Below are the effective electron mass and minimum direct gap of 8 crystals of space group Pm. They were calculated with PBE. The program was SIESTA. The geometries come from an earlier relaxation with LDA, a separate method.

```
crystal      electron mass (mₑ)  minimum direct gap (eV)
HfSi5N8                   0.964                    3.117
Ta3NbO10                  0.691                    2.800
Na2H2SeO                  0.339                    2.780
Si5PbN8                   0.619                    1.979
Zn5CdHg2S8                0.154                    1.352
Zn5Hg3S8                  0.134                    1.117
Zn5CdHg2Te8               0.073                    0.828
Zn5CdHg2Se8               0.076                    0.674
```

The table shows a tendency. The effective electron mass mostly grows with the minimum direct gap. Na2H2SeO and Si5PbN8 form an exception. Na2H2SeO has the larger minimum direct gap of the two, with 2.780 eV against 1.979 eV. Its effective electron mass, however, is smaller, with 0.339 mₑ against 0.619 mₑ.

HfSi5N8 has the largest effective electron mass in the table, at 0.964 mₑ. Zn5CdHg2Te8 has the smallest, at 0.073 mₑ. Take Zn5CdHg2S8 0.154 mₑ, Zn5CdHg2Se8 0.076 mₑ, Zn5CdHg2Te8 0.073 mₑ. These crystals differ in one element only, which moves down its group. The effective electron mass falls every time. Consider the 4 crystals that contain zinc. Their effective electron mass has a mean of 0.109 mₑ. The other crystals have a mean effective electron mass of 0.653 mₑ.